Band gap and density of crystals that contain selenium

The table below lists the band gap and density of 8 crystals that contain selenium, and every value in it was calculated with HSE06 in the unnamed code.

| crystal | structure | band gap (eV) | density (g/cm³) |
|---|---|---|---|
| LiAlSe2 | I-42d | 3.97 | 3.43 |
| BaAgSeF | P4/nmm | 2.24 | 6.29 |
| Li2HgSiSe4 | I-42m | 2.20 | 4.83 |
| Cd6SeS5 | P-62m | 1.46 | 6.01 |
| ZnHgSe2 | Pna2_1 | 1.01 | 6.75 |
| CdSe | P6_222 | 0.81 | 6.19 |
| Nb2SeS | Pmm2 | 0.00 | 7.49 |
| NbSe | NiAs type | 0.00 | 8.21 |

There is a clear inverse trend between the density and the band gap. On the whole, the crystals with a higher density show a smaller band gap. We should not expect the rule to hold for every pair. For BaAgSeF and Cd6SeS5, the density values are 6.29 g/cm³ and 6.01 g/cm³, so BaAgSeF has the higher one, but the band gap values are 2.24 eV and 1.46 eV, and the band gap of BaAgSeF is larger.